The table below lists the density of states near the Fermi level, surface energy and mean nearest-neighbour distance of 11 films that contain titanium, as calculated with r2SCAN in the unnamed code.

```
crystal         crystal structure    film  DOS within 0.2 eV of the Fermi level (states/eV per atom)  surface energy (J/m²)  mean nearest-neighbour distance (Å)
TiMo(010)                    Cmmm   7.0 Å                                                       1.15                   2.36                                2.663
Ti2Pd(101)                 I4/mmm   8.8 Å                                                       1.01                   2.22                                2.667
Ti2O(10-10)             CdI2 type  15.5 Å                                                       0.88                   2.96                                2.099
HfTi3(100)                   Imm2   9.0 Å                                                       0.82                   1.96                                2.817
TiCu(101)                  P4/nmm  11.1 Å                                                       0.79                   2.40                                2.553
TiNbAlC(11-20)              P-6m2   7.6 Å                                                       0.54                   2.68                                2.246
TiNiGe2(100)               Pmn2_1   3.9 Å                                                       0.47                   1.10                                2.437
HfTi2CN2(010)                Imm2   4.3 Å                                                       0.45                   1.72                                2.083
HfTi5N6(100)                 C2/m  19.4 Å                                                       0.42                   1.80                                2.097
Ti3CN2(10-10)               P-3m1  10.5 Å                                                       0.34                   3.20                                2.014
LiTiO2(11-20)                R-3m   8.6 Å                                                       0.21                   1.67                                1.952
```

If the crystals are compared pairwise, the one with the higher density of states near the Fermi level mostly also has the larger mean nearest-neighbour distance. Exceptions do occur. For TiMo(010), a density of states near the Fermi level of 1.15 states/eV per atom is found together with a mean nearest-neighbour distance of 2.663 Å, and for HfTi3(100), a density of states near the Fermi level of 0.82 states/eV per atom together with a mean nearest-neighbour distance of 2.817 Å. Thus TiMo(010) has the higher density of states near the Fermi level, but its mean nearest-neighbour distance is smaller. Likewise, the tendency is not followed by Ti2O(10-10) and TiCu(101). For Ti2O(10-10), a density of states near the Fermi level of 0.88 states/eV per atom is found, against 0.79 states/eV per atom for TiCu(101), while the mean nearest-neighbour distance of Ti2O(10-10) (2.099 Å) is smaller than that of TiCu(101) (2.553 Å). The highest density of states near the Fermi level in the table is found for TiMo(010), at 1.15 states/eV per atom, and the lowest density of states near the Fermi level for LiTiO2(11-20), at 0.21 states/eV per atom.